Calculations with MACE-MPA-0 in MACE yielded the mean nearest-neighbour distance and density of 10 crystals of space group P-6, which are listed below. The mean atomic mass is not a calculated quantity but follows directly from the chemical formula.

| crystal | mean atomic mass (u) | mean nearest-neighbour distance (Å) | density (g/cm³) |
|---|---|---|---|
| Zr6AlCoSb | 83.89 | 2.80 | 6.8 |
| Mn3Pt3SbP2 | 103.75 | 2.48 | 10.8 |
| Nb3Co3SiGe2 | 69.87 | 2.46 | 8.3 |
| Mn3Cu3SbP2 | 59.91 | 2.43 | 7.0 |
| ScIr6AsP3 | 124.19 | 2.33 | 13.7 |
| Mn3Co3As2P | 58.05 | 2.33 | 7.7 |
| Nb5VN6 | 49.96 | 2.07 | 7.4 |
| TaWMoN3 | 83.79 | 2.05 | 12.9 |
| TaNb2V3C6 | 49.30 | 2.04 | 7.2 |
| BaSrH3NO6 | 28.16 | 1.37 | 3.6 |

Among the crystals considered, Zr6AlCoSb has the largest mean nearest-neighbour distance (2.80 Å) and BaSrH3NO6 the smallest (1.37 Å). Crystals with a higher mean atomic mass tend to have a larger mean nearest-neighbour distance as well. One departure from the trend involves ScIr6AsP3 and Nb3Co3SiGe2: ScIr6AsP3 has the higher mean atomic mass of the two (124.19 u versus 69.87 u) but the smaller mean nearest-neighbour distance (2.33 Å versus 2.46 Å). The mean atomic mass of Zr6AlCoSb (83.89 u) is close to that of TaWMoN3 (83.79 u), whereas the mean nearest-neighbour distance is clearly different, 2.80 Å against 2.05 Å.